The electron affinity and band gap shown here for 17 films that contain oxygen are calculated values. SIESTA 5.4.2 was used, with WC as the method. The crystal structures had been relaxed with PBEsol before these calculations.

| crystal | crystal structure | film | electron affinity (eV) | band gap (eV) |
|---|---|---|---|---|
| Al2O3(100) | C2/m | 22.9 Å | 2.7 | 4.2 |
| Li4SiGeO6(010) | Cm | 4.7 Å | 1.7 | 4.1 |
| HfO2(100) | Pca2_1 | 10.4 Å | 3.0 | 4.1 |
| SrHf2PbO6(100) | I-42m | 5.7 Å | 1.1 | 3.8 |
| LiNbO3(11-20) | R3c | 10.3 Å | 3.8 | 3.0 |
| ZrTiO4(010) | Pc | 14.9 Å | 4.1 | 3.0 |
| La2ScInO6(010) | P2_1/c | 8.8 Å | 2.8 | 2.9 |
| TiO2(001) | Pnma | 9.0 Å | 3.8 | 2.6 |
| AlInO3(100) | C2/m | 12.6 Å | 4.3 | 2.5 |
| HfTiO4(100) | C2/m | 15.2 Å | 3.6 | 2.2 |
| Ti2N2O(010) | Cmc2_1 | 9.0 Å | 2.3 | 2.2 |
| MgZn2O3(100) | Cmc2_1 | 9.7 Å | 4.4 | 2.0 |
| Al2Ga2GeO8(001) | C2/m | 7.6 Å | 5.5 | 1.2 |
| LaTaN2O(110) | Fmmm | 8.4 Å | 3.5 | 1.1 |
| Zr2N2O(001) | Pnma | 16.8 Å | 4.0 | 0.8 |
| Ag2O(111) | Pn-3m | 10.9 Å | 4.6 | 0.4 |
| TaCrO4(100) | Pmn2_1 | 6.1 Å | 4.7 | 0.4 |

For Al2Ga2GeO8(001), an electron affinity of 5.5 eV is calculated, which is the largest in the table. The smallest electron affinity is that of SrHf2PbO6(100), 1.1 eV. When the crystals are compared by electron affinity, those with the larger values are mostly found to have a smaller band gap. An exception is found for LiNbO3(11-20) and Ti2N2O(010): the electron affinity of LiNbO3(11-20) is larger (3.8 eV against 2.3 eV), yet its band gap is larger (3.0 eV against 2.2 eV). Among the listed crystals, 3 contain hafnium. Their mean electron affinity is 2.6 eV, against 3.7 eV for the others.